**Results for point defects in crystals that contain hafnium: defect formation energy, maximum shift of a host atom and maximum gap near the Fermi level**

The table below lists the defect formation energy, maximum shift of a host atom and maximum gap near the Fermi level of 11 point defects in crystals that contain hafnium. All values were calculated with PBE in the unnamed plane-wave code.

| crystal | crystal structure | defect | defect formation energy (eV) | max. shift of a host atom (Å) | max. gap near the Fermi level (eV) |
|---|---|---|---|---|---|
| ZrHf2N4 | Pm | Zr-on-Hf antisite (site 4 of 4), cell of 28 atoms | 0.11 | 0.0 | 2.3 |
| ZrHfTi2O8 | Pmm2 | Zr interstitial, cell of 25 atoms | 1.70 | 0.9 | 2.1 |
| Hf3TiO8 | I-42m | H interstitial, cell of 25 atoms | 2.11 | 0.4 | 3.3 |
| Zr2HfTiO8 | Pm | O vacancy (site 5 of 8), cell of 23 atoms | 4.45 | 0.3 | 1.9 |
| HfTiPb2O6 | I4mm | O vacancy (next to 1 Ti), cell of 29 atoms | 4.98 | 0.4 | 1.4 |
| Zr2HfTiSi4O16 | C2 | O vacancy (site 3 of 8), cell of 23 atoms | 5.40 | 0.2 | 1.1 |
| ZrHfSi2O8 | I-4m2 | O vacancy (site 1 of 2), cell of 35 atoms | 5.59 | 0.2 | 2.8 |
| BaSrHf2O6 | Cmmm | Sr interstitial, cell of 31 atoms | 6.39 | 1.2 | 3.4 |
| Hf5GeN8 | I-4 | Hf vacancy (site 1 of 2), cell of 27 atoms | 11.01 | 0.8 | 1.5 |
| Hf2SiSnO8 | I-4m2 | Si vacancy, cell of 47 atoms | 13.62 | 0.5 | 2.1 |
| HfSiO4 | I4_1/amd | Si vacancy, cell of 35 atoms | 14.79 | 0.1 | 4.4 |

In these data the defect formation energy does not follow the maximum gap near the Fermi level in any evident way. The largest maximum gap near the Fermi level in this set belongs to the Si vacancy in HfSiO4 (4.4 eV) and the smallest to the O vacancy in Zr2HfTiSi4O16 (1.1 eV).